Listed are 7 single layers with their energy above the bulk and band gap, as calculated with PBE+D3(BJ) in GPAW 26.7.0.

| crystal | energy above the bulk (J/m²) | band gap (eV) |
|---|---|---|
| CoSe | 0.675 | 0.0 |
| TiPdMoSe6 | 0.584 | 0.0 |
| InBiSb4Te9 | 0.455 | 0.4 |
| Al2SbAs | 0.425 | 0.2 |
| TaSn3Se8 | 0.378 | 0.0 |
| As4P3Br3 | 0.320 | 0.9 |
| MgPbO2 | 0.314 | 2.6 |

Of the crystals listed, CoSe has the highest energy above the bulk (0.675 J/m²) and MgPbO2 the lowest energy above the bulk (0.314 J/m²). In most cases the band gap is smaller where the energy above the bulk is higher. InBiSb4Te9 departs from this: its energy above the bulk is higher than that of TaSn3Se8 (0.455 J/m² against 0.378 J/m²), yet its band gap is larger (0.4 eV against 0.0 eV). Averaged over the 3 crystals that contain selenium, the energy above the bulk is 0.546 J/m², compared with 0.379 J/m² for the rest. The energy above the bulk of As4P3Br3 (0.320 J/m²) is close to that of MgPbO2 (0.314 J/m²), while the band gap is 0.9 eV and 2.6 eV respectively.